### Crystals of space group I4/mmm: effective electron mass and band gap

Let us work through a set of 9 crystals of space group I4/mmm. Their effective electron mass and band gap were calculated with VASP 6.6.1 at the r2SCAN level and are listed below. Before these calculations, the crystal structures had been relaxed with PBEsol.

```
crystal,electron mass (mₑ),band gap (eV)
K2Na2I2O,0.3,1.98
Li2PdH4,0.3,1.53
KNa5Au2O2,0.3,1.20
Li3PO4,1.0,3.20
K5NaAu2O2,0.4,0.90
Li3SbO4,0.6,2.46
Pb3Te2S,0.2,0.45
Li3AsO4,1.0,1.93
Na2Li3F5,0.8,7.91
```

Splitting the table helps here. The 5 crystals that contain lithium average 0.7 mₑ in effective electron mass, while the rest average 0.3 mₑ. Comparing the columns, crystals with a larger band gap mostly have a larger effective electron mass as well. A departure from this is found for K2Na2I2O and K5NaAu2O2. Although the band gap of K2Na2I2O is larger (1.98 eV versus 0.90 eV), its effective electron mass is smaller (0.3 mₑ versus 0.4 mₑ).